**A table of mean nearest-neighbour distance and surface energy for films with (110) faces that contain copper**

The table below lists the mean nearest-neighbour distance and surface energy of 17 films with (110) faces that contain copper, all calculated with EAM in LAMMPS.

\begin{tabular}{lrrrr}
\hline
crystal & crystal structure & film & mean nearest-neighbour distance (Å) & surface energy (J/m²) \\
\hline
NiCu2(110) & C2/m & 9.9 Å & 2.48 & 2.56 \\
CoNi2Cu2(110) & I4/mmm & 5.2 Å & 2.49 & 1.76 \\
Fe2CoCu(110) & Pmmm & 8.3 Å & 2.49 & 1.50 \\
Co2CuAg(110) & P4mm & 5.7 Å & 2.49 & 1.48 \\
NiCu(110) & P4/mmm & 7.0 Å & 2.50 & 1.68 \\
NiCu2Pt(110) & Pmm2 & 6.3 Å & 2.50 & 2.11 \\
FeCu3(110) & P4/mmm & 3.6 Å & 2.52 & 1.59 \\
CoCu2Ag(110) & P4/mmm & 5.7 Å & 2.53 & 1.39 \\
CoCuAuPt(110) & Pmm2 & 4.4 Å & 2.55 & 1.77 \\
CuAg(110) & P4/nmm & 5.9 Å & 2.56 & 1.19 \\
CuPd(110) & CsCl type & 6.4 Å & 2.56 & 1.55 \\
TiAlCu2(110) & P4mm & 4.1 Å & 2.59 & 1.34 \\
CuAu3(110) & P4/mmm & 8.1 Å & 2.64 & 1.33 \\
CuPt2W(110) & P4/mmm & 3.9 Å & 2.67 & 2.32 \\
Al2CuAg(110) & P4mm & 7.9 Å & 2.70 & 1.13 \\
ZrTiCu2(110) & P4/mmm & 4.4 Å & 2.74 & 1.87 \\
ZrAlCu2(110) & Heusler & 4.4 Å & 2.74 & 1.63 \\
\hline
\end{tabular}

Next, look at mean nearest-neighbour distance against surface energy. Here the values do not follow any clear pattern. Of the crystals listed, 3 contain platinum. Their mean surface energy is 2.07 J/m², while the others have a mean of 1.57 J/m².